A table of mean nearest-neighbour distance and maximum zone-centre phonon frequency without LO shift for crystals of space group I4mm

Using MACE 0.3.16 with MACE-MPA-0, the mean nearest-neighbour distance and maximum zone-centre phonon frequency without LO shift were calculated for 13 crystals of space group I4mm. The table below shows what came out.

| crystal | mean nearest-neighbour distance (Å) | max. phonon at Γ, no LO shift (cm⁻¹) |
|---|---|---|
| WSiO5 | 1.73 | 999.78 |
| ZrWO5 | 1.90 | 907.11 |
| SrHf2PbO6 | 2.18 | 788.26 |
| LaMgScO4 | 1.98 | 753.45 |
| ZrSnPb2O6 | 2.16 | 726.62 |
| Ca3HfMoO7 | 2.11 | 700.24 |
| YScAlN3 | 2.09 | 685.87 |
| Sr3ZrMoO7 | 2.19 | 637.67 |
| ScAlGaN3 | 2.04 | 619.97 |
| KLaWO4 | 2.15 | 581.54 |
| VCoRuSi6 | 2.39 | 390.49 |
| MgPb4Se4S | 2.86 | 249.70 |
| AlCuAg | 2.61 | 230.36 |

Of all the crystals in the table, MgPb4Se4S has the largest mean nearest-neighbour distance, at 2.86 Å, and WSiO5 has the smallest mean nearest-neighbour distance, at 1.73 Å. As a rule, crystals with a larger mean nearest-neighbour distance have a lower maximum zone-centre phonon frequency without LO shift, though the rule does not hold in every case. SrHf2PbO6 does not follow this pattern. Its mean nearest-neighbour distance of 2.18 Å is larger than the 2.04 Å of ScAlGaN3, yet its maximum zone-centre phonon frequency without LO shift, 788.26 cm⁻¹, is higher than that of ScAlGaN3 (619.97 cm⁻¹).